Calculated minimum direct gap and mean nearest-neighbour distance for crystals that contain germanium

The table lists the minimum direct gap and mean nearest-neighbour distance of 8 crystals that contain germanium. All values were calculated with LAK in VASP.

| crystal | structure | minimum direct gap (eV) | mean nearest-neighbour distance (Å) |
|---|---|---|---|
| TiGe | zinc blende | 0.6 | 2.57 |
| RuGe | P2_13 | 0.3 | 2.47 |
| Si2Ge | P3m1 | 1.8 | 2.39 |
| Si7Ge | Pm | 1.0 | 2.37 |
| ZrGeO4 | R-3m | 2.4 | 2.11 |
| Li2GeTeO6 | R3 | 2.9 | 1.91 |
| Si3GeC4 | P3m1 | 4.2 | 1.90 |
| SiGeO4 | I-4 | 5.4 | 1.64 |

The mean nearest-neighbour distance ranges from 1.64 Å for SiGeO4 to 2.57 Å for TiGe. Crystals with a larger mean nearest-neighbour distance mostly have a smaller minimum direct gap. This is a tendency, not a strict rule. TiGe is an exception. Its mean nearest-neighbour distance is larger than that of RuGe (2.57 Å against 2.47 Å). Yet its minimum direct gap, 0.6 eV, is larger than that of RuGe, 0.3 eV.